**A look at crystals of four elements through their volume per atom and band gap**

Here are 6 crystals of four elements, each with its volume per atom and band gap as calculated by PBEsol. The calculations were run in VASP.

```
crystal           volume per atom (Å³)  band gap (eV)
KAlTeS (Pmm2)                   31.646          0.000
CsYCdN2 (P-4m2)                 23.959          0.213
ZrHfSiO6 (P2)                   20.682          4.720
CoCu4AgSn2 (R3m)                14.308          0.000
LiMn3Fe2O8 (R3m)                 9.436          0.000
Li2VCo3O8 (R-3m)                 9.010          0.268
```

Of the crystals in the table, 3 contain oxygen. Their mean band gap is 1.663 eV, against 0.071 eV for the others. There is no evident pattern connecting the volume per atom with the band gap among these crystals.